We calculated the band gaps of 11 crystals with the cubic perovskite structure with PW91, running the calculations in FLEUR MaX-R8.1. The table gathers the results. The structures used here were relaxed beforehand with r2SCAN, another method. The mean atomic mass in the table is not a result of the calculations. It follows directly from the chemical formula.

| crystal | mean atomic mass (u) | band gap (eV) |
|---|---|---|
| SrZrO3 | 45 | 3.4 |
| CaZrO3 | 36 | 3.3 |
| BaZrO3 | 55 | 3.2 |
| HfPbO3 | 87 | 2.5 |
| PbZrO3 | 69 | 2.4 |
| RbPbCl3 | 80 | 2.1 |
| CsPbBr3 | 116 | 1.7 |
| PbTiO3 | 61 | 1.6 |
| SnPbO3 | 75 | 1.4 |
| MgZrO3 | 33 | 0.8 |
| TiPbS3 | 70 | 0.0 |

The mean atomic mass and the band gap do not follow each other in any clear way across these crystals. A mean band gap of 2.6 eV for the 5 crystals that contain zirconium stands against 1.6 eV for all the others.

The largest band gap belongs to SrZrO3 (3.4 eV), the smallest to TiPbS3 (0.0 eV). PbZrO3 and TiPbS3 have nearly the same mean atomic mass, 69 u and 70 u, but clearly different band gap: 2.4 eV against 0.0 eV.